### Work function and density of states near the Fermi level of films that contain titanium

Calculations with BEEF-vdW in VASP supplied the work function and density of states near the Fermi level shown for the 8 films that contain titanium in this table. The crystal structures used here had been relaxed beforehand with r2SCAN.

```
crystal             crystal structure    film  work function (eV)  DOS within 0.2 eV of the Fermi level (states/eV per atom)
TiTa2Si2(100)                  P4/mbm  13.2 Å                 4.5                                                       0.62
Ti3Sn(10-10)                 P6_3/mmc   5.1 Å                 4.5                                                       2.01
Ti5AlSb2(101)                  I4/mcm   9.2 Å                 4.0                                                       1.26
Ti3In3Ir2(10-10)                P-62m  19.0 Å                 4.3                                                       0.58
TiMoC2(10-10)                    R-3m   4.4 Å                 4.6                                                       0.54
TiTaCN(11-20)                     R3m   6.1 Å                 4.0                                                       0.47
Ti2CoNi2Si4(11-20)               P3m1   7.7 Å                 4.6                                                       0.62
Ti2N(110)                      rutile  13.9 Å                 3.7                                                       0.75
```

Within this table there is no discernible connection between the density of states near the Fermi level and the work function.